# Calculated surface energy and mean nearest-neighbour distance of films with (110) faces

We calculated the surface energy and mean nearest-neighbour distance of 12 films with (110) faces with SevenNet-l3i5 in SevenNet 0.13.0. The results are collected in the table below.

| crystal | crystal structure | film | surface energy (J/m²) | mean nearest-neighbour distance (Å) |
|---|---|---|---|---|
| TaC(110) | zinc blende | 8.5 Å | 1.8 | 2.0471 |
| Fe2NiSi(110) | F-43m | 5.9 Å | 1.4 | 2.3708 |
| MgO(110) | rock salt | 8.9 Å | 2.1 | 2.0534 |
| Al2NiRh(110) | P4/mmm | 8.3 Å | 1.5 | 2.4918 |
| Mg2SeS(110) | P4/mmm | 8.0 Å | 0.3 | 2.6095 |
| CaC2(110) | I4/mmm | 10.8 Å | 0.3 | 1.6983 |
| TiAlCu2(110) | Heusler | 6.3 Å | 1.6 | 2.5454 |
| Ni3Pd2(110) | I4/mmm | 3.8 Å | 1.7 | 2.4689 |
| FeNi(110) | P4/mmm | 7.0 Å | 2.1 | 2.4538 |
| FeCu3(110) | P4/mmm | 3.6 Å | 1.6 | 2.4398 |
| TaNiSi(110) | half-Heusler | 7.9 Å | 1.9 | 2.3991 |
| HfSiO4(110) | I4_1/amd | 9.4 Å | 1.2 | 1.7257 |

The mean nearest-neighbour distance does not follow the surface energy in any clear way for these crystals.